The table below lists the maximum atomic spin moment and gap between filled and empty levels of 8 point defects in crystals that contain oxygen. All values were calculated with PBE in Quantum ESPRESSO.

```
crystal      crystal structure                                               defect  max. spin moment of an atom (μB)  gap between filled and empty levels (eV)
ScInCdO4                   R3m                         Cd vacancy, cell of 27 atoms                              0.45                                     0.000
LaYO3                     P3m1            Y vacancy (site 2 of 3), cell of 44 atoms                              0.49                                     0.000
MgAlGaO4                  Imma                         Al vacancy, cell of 27 atoms                              0.41                                     0.000
NaLi7O4                  P-43m                           Cd-doped, cell of 48 atoms                              0.09                                     0.134
Mg2GeSnO6                   R3           Mg vacancy (site 2 of 2), cell of 39 atoms                              0.28                                     0.148
RbKAl2Ge2O8                 P3                                              4.17% H                              0.10                                     0.301
Al2O3                     R-3c                           Si-doped, cell of 40 atoms                              0.18                                     0.427
Mn3Cd2O8                P6_3mc  O vacancy (next to 1 Cd and 3 Mn), cell of 25 atoms                              2.49                                     0.594
```

Across the table, the maximum atomic spin moment did not follow the gap between filled and empty levels in any clear way.